Below are the density, mean nearest-neighbour distance and formation energy of 10 crystals of three elements. The calculations used PBEsol as implemented in GPAW 26.7.0. Unlike the other columns, the mean atomic mass is fixed by the formula alone.

| crystal | structure | mean atomic mass (u) | density (g/cm³) | mean nearest-neighbour distance (Å) | formation energy (eV/atom) |
|---|---|---|---|---|---|
| Ti3TaSi8 | Cm | 45.77 | 5.372 | 2.49 | -0.59 |
| TaNbO5 | Cmcm | 50.55 | 4.495 | 1.90 | -2.64 |
| Ba2PtH6 | Cmce | 52.87 | 6.359 | 2.08 | -0.60 |
| CoPdSi2 | P4/mmm | 55.38 | 7.564 | 2.46 | -0.39 |
| Zr4CN2 | I-4m2 | 57.85 | 6.956 | 2.24 | -1.41 |
| Si2Ge5Sn | P3m1 | 67.25 | 4.763 | 2.44 | 0.06 |
| Ti3Ta4C7 | Cm | 67.96 | 10.685 | 2.17 | -0.82 |
| Be2CdTe3 | C222 | 85.54 | 6.106 | 2.53 | -0.17 |
| Au3Pd3Sn2 | P-6m2 | 143.45 | 13.941 | 2.84 | -0.28 |
| Zr3HfPb8 | Cm | 175.81 | 11.948 | 3.06 | -0.10 |

- The mean nearest-neighbour distance and the formation energy tend to rise together: a larger mean nearest-neighbour distance usually comes with a higher formation energy.
- Au3Pd3Sn2 and Si2Ge5Sn go against this tendency. Au3Pd3Sn2 has the larger mean nearest-neighbour distance (2.84 Å against 2.44 Å), yet its formation energy is lower: -0.28 eV/atom against 0.06 eV/atom.
- Zr4CN2 is another exception: it has the larger mean nearest-neighbour distance (2.24 Å against 2.08 Å for Ba2PtH6), yet its formation energy is lower (-1.41 eV/atom against -0.60 eV/atom).
- The mean formation energy is -1.35 eV/atom among the 3 crystals that contain tantalum and -0.41 eV/atom among the rest.